Calculated densities of states near the Fermi level of crystals that contain sulfur

For 11 crystals that contain sulfur, the densities of states near the Fermi level were calculated with LDA using Elk 10.4.9. The results are tabulated below. Structure relaxation had been done earlier with rev-vdW-DF2. Unlike the other columns, the mean atomic mass came from the formula rather than from the calculations.

```
crystal	structure	DOS within 0.2 eV of the Fermi level (states/eV per atom)	mean atomic mass (u)
MoS2	CdI2 type	0.420	53.36
NbReS4	P-6m2	0.749	67.89
TaWS4	P-6m2	0.394	82.17
ZrReSe2S2	P-6m2	0.502	83.25
ReWSe2S2	P-6m2	0.478	98.69
TaCrS4	P-6m2	0.429	60.20
TaMoS4	P-6m2	0.394	67.52
ZrMoS4	P2/m	0.609	52.57
ReMoS4	P-6m2	0.620	68.40
Ti2SeS3	P3m1	0.225	45.15
PtMoS4	P2/m	0.559	69.88
```

Of all entries, NbReS4 gave the highest density of states near the Fermi level (0.749 states/eV per atom) and Ti2SeS3 the lowest (0.225 states/eV per atom). No clear relation between the mean atomic mass and the density of states near the Fermi level appeared in this table. Averaged over the 4 crystals that contain rhenium, the density of states near the Fermi level was 0.587 states/eV per atom, against 0.433 states/eV per atom for the rest.